**Table of band gap, mean nearest-neighbour distance, work function and surface energy for films with (010) faces**

Listed here are 9 films with (010) faces with their band gap, mean nearest-neighbour distance, work function and surface energy. The values were calculated with r2SCAN, using VASP.

```
crystal       crystal structure    film  band gap (eV)  mean nearest-neighbour distance (Å)  work function (eV)  surface energy (J/m²)
TiMo3N2(010)               Imm2   4.2 Å           0.00                                2.081                3.94                  1.920
Ag2PdO2(010)               Immm   4.5 Å           0.00                                2.144                4.96                  0.936
HfTiC(010)                 Cmmm   3.8 Å           0.00                                2.154                3.81                  2.733
Hf2TaC3(010)               Immm   9.1 Å           0.00                                2.214                3.55                  1.784
MoAsP(010)               Cmc2_1  11.5 Å           0.00                                2.371                4.84                  1.068
NiPdGe2(010)             Pmc2_1   6.0 Å           0.00                                2.418                4.18                  1.542
TiIrSi2(010)             Pmc2_1   4.6 Å           0.00                                2.422                4.89                  1.515
PdIrGe2(010)             Pmc2_1  12.4 Å           0.00                                2.461                4.38                  1.585
Ta2W2Mo(010)                 Cm   6.7 Å           0.00                                2.718                4.82                  3.196
```

In this table the highest surface energy belongs to Ta2W2Mo(010) (3.196 J/m²) and the lowest to Ag2PdO2(010) (0.936 J/m²). Crystals with a higher surface energy tend to have a smaller work function, although the relation is not strict. One exception is Ta2W2Mo(010): its surface energy of 3.196 J/m² is higher than the 1.784 J/m² of Hf2TaC3(010), but its work function, 4.82 eV, is larger than that of Hf2TaC3(010), 3.55 eV. Crystals that contain palladium, 3 in number, show a mean surface energy of 1.354 J/m², compared with 2.036 J/m² for the rest.